The band gap and ionisation energy of 16 films that contain oxygen were computed in GPAW at the PBE level and are listed here.

```
crystal          crystal structure                    film  band gap (eV)  ionisation energy (eV)
YClO(100)                   P4/nmm                   3.9 Å            4.9                     7.2
TaAlO4(001)                   C2/m                   6.2 Å            4.3                     6.8
HfO2(001)                 I4_1/amd                   7.9 Å            3.7                     5.9
ZrO2(100)                 I4_1/amd                  10.1 Å            3.7                     6.5
Sc2O3(10-11)                  R-3c                   8.9 Å            3.5                     5.7
Y2Al2SO5(11-20)                  –  11 Å, S at the surface            3.2                     7.4
TiSiO4(100)                 Pmn2_1                   5.7 Å            2.9                     7.4
HfGeO4(100)                  I-4m2                   7.7 Å            2.5                     6.7
AlBiO3(11-20)                  R3c                   5.4 Å            2.4                     5.1
MgSn2O3(010)                P2_1/m                   4.0 Å            2.4                     4.8
Ge2N2O(110)                      –   9 Å, N at the surface            1.7                     6.8
Zr3S2O4(100)                     –   7 Å, S at the surface            1.4                     6.6
TiGeO4(010)                   Cmmm                  16.3 Å            1.1                     7.6
Cu3AgO2(0001)                    –  12 Å, O at the surface            0.8                     5.4
ZnO(001)                 rock salt                  13.0 Å            0.7                     5.2
Si2Ge3O10(001)                   –  7 Å, Si at the surface            0.6                     7.6
```

YClO(100) has the largest band gap, 4.9 eV, while Si2Ge3O10(001) has the smallest, 0.6 eV. The band gap does not follow the ionisation energy in any clear way here. The 4 crystals that contain germanium have a mean band gap of 1.5 eV, the others one of 2.8 eV.